The table below lists the effective electron mass and band gap of 10 crystals of space group P6_3/mmc, all calculated with r2SCAN in the unnamed code.

<table>
<tr><th>crystal</th><th>electron mass (mₑ)</th><th>band gap (eV)</th></tr>
<tr><td>Na3Sb</td><td>0.119</td><td>0.98</td></tr>
<tr><td>LiInO2</td><td>0.335</td><td>2.40</td></tr>
<tr><td>Mg2AlInO5</td><td>0.349</td><td>3.27</td></tr>
<tr><td>LuAlO3</td><td>0.383</td><td>4.20</td></tr>
<tr><td>ScGaO3</td><td>0.391</td><td>3.55</td></tr>
<tr><td>BaPtS3</td><td>0.423</td><td>0.93</td></tr>
<tr><td>BaPdS3</td><td>0.446</td><td>0.32</td></tr>
<tr><td>LiScO2</td><td>0.598</td><td>4.34</td></tr>
<tr><td>NaLiS2</td><td>0.710</td><td>1.66</td></tr>
<tr><td>BaPdO3</td><td>1.060</td><td>1.79</td></tr>
</table>

Sorting the crystals by effective electron mass does not bring any clear order to their band gaps. The 3 crystals that contain barium have a mean effective electron mass of 0.643 mₑ, compared with 0.412 mₑ for the rest.